### Crystals of two elements and their calculated electron mean free path at 300 K and maximum zone-centre phonon frequency without LO shift

Calculations with the unnamed code at the PBEsol level yielded the electron mean free path at 300 K and maximum zone-centre phonon frequency without LO shift reported below for 9 crystals of two elements.

```
crystal    structure  electron mean free path at 300 K (nm)  max. phonon at Γ, no LO shift (cm⁻¹)
Ta3Pd          Pm-3n                                   1.68                                 245.6
Y6O            P-31m                                   2.01                                 300.3
Ta2Ru         I4/mmm                                   2.80                                 203.7
PtRh3          P-6m2                                   3.83                                 243.6
NiRu            R-3m                                   5.03                                 248.3
TiZn3          Fm-3m                                   7.99                                 249.4
NbZn2    cubic Laves                                   8.91                                 336.6
ZrP         P6_3/mmc                                  11.49                                 391.7
Al5Ag           C2/m                                  11.74                                 301.9
```

- The electron mean free path at 300 K ranges from 1.68 nm for Ta3Pd to 11.74 nm for Al5Ag.
- Across the table, the electron mean free path at 300 K generally follows the maximum zone-centre phonon frequency without LO shift: where the maximum zone-centre phonon frequency without LO shift is higher, the electron mean free path at 300 K is usually longer too.
- For Ta3Pd and Ta2Ru the tendency does not hold. With 245.6 cm⁻¹, the maximum zone-centre phonon frequency without LO shift of Ta3Pd is higher than the 203.7 cm⁻¹ of Ta2Ru, yet its electron mean free path at 300 K, 1.68 nm, is shorter than 2.80 nm.
- A further exception concerns Y6O and PtRh3: although Y6O has the higher maximum zone-centre phonon frequency without LO shift (300.3 cm⁻¹ against 243.6 cm⁻¹), its electron mean free path at 300 K of 2.01 nm is shorter than the 3.83 nm found for PtRh3.
- While the maximum zone-centre phonon frequency without LO shift hardly differs between Ta3Pd (245.6 cm⁻¹) and TiZn3 (249.4 cm⁻¹), the electron mean free path at 300 K does, being 1.68 nm for the former and 7.99 nm for the latter.